**A table of band gap, mean nearest-neighbour distance, surface energy and ionisation energy for films with (100) faces that contain selenium**

Calculations with PBEsol in VASP provide the band gap, mean nearest-neighbour distance, surface energy and ionisation energy of the 12 films with (100) faces that contain selenium gathered in the table below.

| crystal | crystal structure | film | band gap (eV) | mean nearest-neighbour distance (Å) | surface energy (J/m²) | ionisation energy (eV) |
|---|---|---|---|---|---|---|
| Mg3Se2S(100) | I-4m2 | 4.1 Å | 3.148 | 2.427 | 0.464 | 6.2 |
| MgCd2Se3(100) | I-4m2 | 4.3 Å | 2.151 | 2.538 | 0.336 | 5.9 |
| MgCd4Se4S(100) | Imm2 | 8.5 Å | 1.543 | 2.541 | 0.381 | 5.8 |
| AlInAg2Se4(100) | I-4 | 12.0 Å | 0.476 | 2.446 | 0.589 | 5.8 |
| NaInTeSe(100) | C2/m | 12.0 Å | 1.603 | 2.798 | 0.166 | 5.7 |
| Zn5Te2Se3(100) | Imm2 | 8.2 Å | 1.842 | 2.439 | 0.351 | 5.5 |
| Pb4TeSeS2(100) | C2/m | 14.1 Å | 1.093 | 2.823 | 0.468 | 5.3 |
| Hg5TeSe2S2(100) | Imm2 | 6.5 Å | 0.478 | 2.580 | 0.228 | 5.1 |
| CsInSe3(100) | P2_1/c | 8.0 Å | 1.766 | 2.716 | 0.081 | 4.7 |
| Mg2SeS(100) | Pmmn | 5.6 Å | 0.423 | 2.556 | 1.044 | 4.7 |
| SnPb2Te2Se(100) | Imm2 | 4.4 Å | 0.721 | 2.863 | 0.254 | 4.3 |
| ZrSe2(100) | Pca2_1 | 13.3 Å | 0.787 | 2.586 | 0.855 | 4.1 |

The ionisation energies range from 4.1 eV for ZrSe2(100) up to 6.2 eV for Mg3Se2S(100). The ionisation energy broadly moves against the mean nearest-neighbour distance, so that crystals whose mean nearest-neighbour distance is larger tend to have an ionisation energy that is lower. Compare NaInTeSe(100) and Mg2SeS(100). Although the mean nearest-neighbour distance of NaInTeSe(100) is larger (2.798 Å against 2.556 Å), its ionisation energy (5.7 eV) is higher than the 4.7 eV of Mg2SeS(100). The 4 crystals that contain magnesium have a mean ionisation energy of 5.7 eV, whereas the others average 5.1 eV.